The electron affinity, ionisation energy and minimum direct gap in this table belong to 11 single layers and result from calculations with rVV10 in Quantum ESPRESSO. The structures come from an earlier relaxation with PBE+D3(BJ), not with the method used here.

| crystal | electron affinity (eV) | ionisation energy (eV) | minimum direct gap (eV) |
|---|---|---|---|
| SnS2 | 5.3 | 6.854 | 1.8 |
| HfSeS | 5.0 | 5.817 | 1.7 |
| PtS2 | 4.7 | 6.506 | 1.9 |
| MoS2 | 4.3 | 6.060 | 1.8 |
| WMoS4 | 4.1 | 5.942 | 1.8 |
| GaSe | 4.1 | 5.986 | 2.1 |
| PbI2 | 4.0 | 6.400 | 2.8 |
| WS2 | 3.9 | 5.816 | 1.9 |
| ZrHfO4 | 3.5 | 8.000 | 4.7 |
| MgCl2 | 2.3 | 8.303 | 6.0 |
| ZrP2H2O6 | 2.3 | 6.635 | 4.3 |

You can see a tendency for the minimum direct gap to be smaller where the electron affinity is larger. PtS2 and WMoS4 go against the tendency. The electron affinity of PtS2 is larger (4.7 eV, compared with 4.1 eV), and still its minimum direct gap is larger: 1.9 eV compared with 1.8 eV.